Computed minimum direct gaps for a set of crystals of three elements

The table below lists the minimum direct gaps of 10 crystals of three elements, as calculated with vdW-DF-cx in VASP 6.6.1. The structures used here were relaxed beforehand with PBEsol, a separate method from the one used for the properties. No calculation is needed for the mean atomic mass, since it follows from the formula alone.

```json
[
  {"crystal": "HfTiO4 (R-3m)", "mean atomic mass (u)": 48, "minimum direct gap (eV)": 1.79},
  {"crystal": "YScO3 (P6_3/mmc)", "mean atomic mass (u)": 36, "minimum direct gap (eV)": 3.40},
  {"crystal": "LuGaO3 (C2/m)", "mean atomic mass (u)": 59, "minimum direct gap (eV)": 3.05},
  {"crystal": "Zn5SnS6 (P3m1)", "mean atomic mass (u)": 53, "minimum direct gap (eV)": 0.75},
  {"crystal": "BaZrO3 (I4/mcm)", "mean atomic mass (u)": 55, "minimum direct gap (eV)": 3.28},
  {"crystal": "CdPbTe2 (P3m1)", "mean atomic mass (u)": 144, "minimum direct gap (eV)": 1.31},
  {"crystal": "GaAlSb2 (P3m1)", "mean atomic mass (u)": 85, "minimum direct gap (eV)": 0.18},
  {"crystal": "HfPbO3 (cubic perovskite)", "mean atomic mass (u)": 87, "minimum direct gap (eV)": 2.45},
  {"crystal": "Mg2Zn3O5 (R3m)", "mean atomic mass (u)": 32, "minimum direct gap (eV)": 1.26},
  {"crystal": "Li4NF (I4_1/a)", "mean atomic mass (u)": 10, "minimum direct gap (eV)": 2.43}
]
```

Of the crystals in the table, YScO3 has the largest minimum direct gap, at 3.40 eV, and GaAlSb2 the smallest minimum direct gap, at 0.18 eV. Sorting the table by minimum direct gap does not bring the mean atomic mass into any recognisable order.